Each row is one of 7 crystals that contain ruthenium. The columns give the density of states near the Fermi level, maximum atomic spin moment and degree of spin polarisation near the Fermi level. These were calculated in SIESTA 5.4.2 with vdW-DF-C09. Before these calculations, the structures were relaxed with PBE.

```
crystal            DOS within 0.2 eV of the Fermi level (states/eV per atom)  max. spin moment of an atom (μB)  degree of spin polarisation (%)
TiRu2BiO6 (R3)                                                          0.56                               0.5                             60.3
VRuSi (P-62m)                                                           1.13                               0.6                             18.5
NbRuO4 (Cmmm)                                                           0.64                               0.6                             39.0
CoRu7 (Pmmm)                                                            1.22                               0.7                              2.7
Sr2RuSnO6 (I4/m)                                                        0.45                               1.3                             99.0
Co2Ru (CdI2 type)                                                       1.53                               1.4                             23.6
Rb2RuF6 (P-3m1)                                                         0.81                               1.5                            100.0
```

The largest value of the density of states near the Fermi level is 1.53 states/eV per atom, for Co2Ru. The smallest is 0.45 states/eV per atom, for Sr2RuSnO6. Crystals with a higher density of states near the Fermi level mostly have a lower degree of spin polarisation near the Fermi level.

One exception is Rb2RuF6. It has a higher density of states near the Fermi level than TiRu2BiO6 (0.81 states/eV per atom against 0.56 states/eV per atom), but a higher degree of spin polarisation near the Fermi level (100.0 % against 60.3 %). Split the table into the 3 crystals that contain oxygen and the rest. The mean density of states near the Fermi level is 0.55 states/eV per atom for the first group and 1.17 states/eV per atom for the second.